# Formation energy and band gap of crystals that contain yttrium

Using SIESTA at the PBE level, we obtained the formation energy and band gap of 11 crystals that contain yttrium, as listed below. Unlike the other columns, the mean atomic mass is obtained from the formula rather than from the calculations.

```
crystal     structure  formation energy (eV/atom)  mean atomic mass (u)  band gap (eV)
Y2Sc3InSb6         Cm                       −0.79                  96.5            0.0
YTaGa6           I4mm                       −0.29                  86.0            0.0
Y2PTe2S         P-3m1                       −0.90                  82.7            0.0
YAlRu3Si     P6_3/mmc                       −0.49                  74.5            0.0
YGa2N3           P3m1                       −0.81                  45.1            1.2
SrYGaO4          I4mm                       −2.83                  44.3            3.8
YAl2InN4         Pmm2                       −1.05                  39.2            0.5
Y2ScAlN4          R3m                       −1.70                  38.2            0.2
YFeNi4N8        F-43m                        0.10                  35.1            0.0
Y2ScAlO6           R3                       −3.54                  34.6            4.6
YAl3F12         Im-3m                       −3.66                  24.9            6.9
```

Crystals with a larger band gap tend to have a lower formation energy. One departure from this trend involves YGa2N3 and Y2ScAlN4: although the band gap of YGa2N3 is larger (1.2 eV versus 0.2 eV), its formation energy, −0.81 eV/atom, is higher than that of Y2ScAlN4, −1.70 eV/atom. The 5 crystals that contain aluminium have a mean formation energy of −2.09 eV/atom, compared with −0.92 eV/atom for the rest.

Calculations with PBE usually underestimate band gaps relative to measurement.